### Point defects in crystals that contain hafnium and their defect formation energy and outward shift of the neighbours

The table below lists defect formation energy and outward shift of the neighbours for 9 point defects in crystals that contain hafnium, all calculated with PET-OMat-S+D3(BJ) in UPET 0.3.1.

| crystal | crystal structure | defect | defect formation energy (eV) | mean outward shift of neighbours (Å) |
|---|---|---|---|---|
| Hf2TiS6 | C2/m | S vacancy (next to 2 Hf and 1 Ti), cell of 26 atoms | 3.0 | 0.28 |
| ZrHfSe4 | P-3m1 | Zr vacancy, cell of 23 atoms | 7.2 | -0.06 |
| ZrHf3Se8 | P2/m | Hf vacancy (site 3 of 3), cell of 23 atoms | 7.1 | -0.05 |
| HfS2 | CdI2 type | S vacancy, cell of 26 atoms | 3.7 | 0.23 |
| Mg2HfGeO6 | R3 | Mg vacancy (site 2 of 2), cell of 39 atoms | 8.7 | 0.11 |
| HfTi3O8 | P2 | Ti vacancy (site 3 of 3), cell of 23 atoms | 15.4 | 0.11 |
| MgHfTa2O8 | P2 | Ta vacancy (site 1 of 2), cell of 23 atoms | 17.9 | 0.19 |
| ZrHfO4 | I4_1/a | Hf vacancy, cell of 23 atoms | 16.8 | 0.16 |
| HfO2 | P2_1/c | O vacancy (4-fold site), cell of 23 atoms | 1.1 | -0.01 |

In this set the defect formation energy is highest for the Ta vacancy in MgHfTa2O8 (17.9 eV) and lowest for the O vacancy in HfO2 (1.1 eV). Sorting the table by defect formation energy does not bring the outward shifts of the neighbours into any clear order. A mean defect formation energy of 12.0 eV holds for the 5 crystals that contain oxygen. For the remaining crystals it is 5.2 eV. The defects are neutral, and their energies are for atoms exchanged with the pure elements.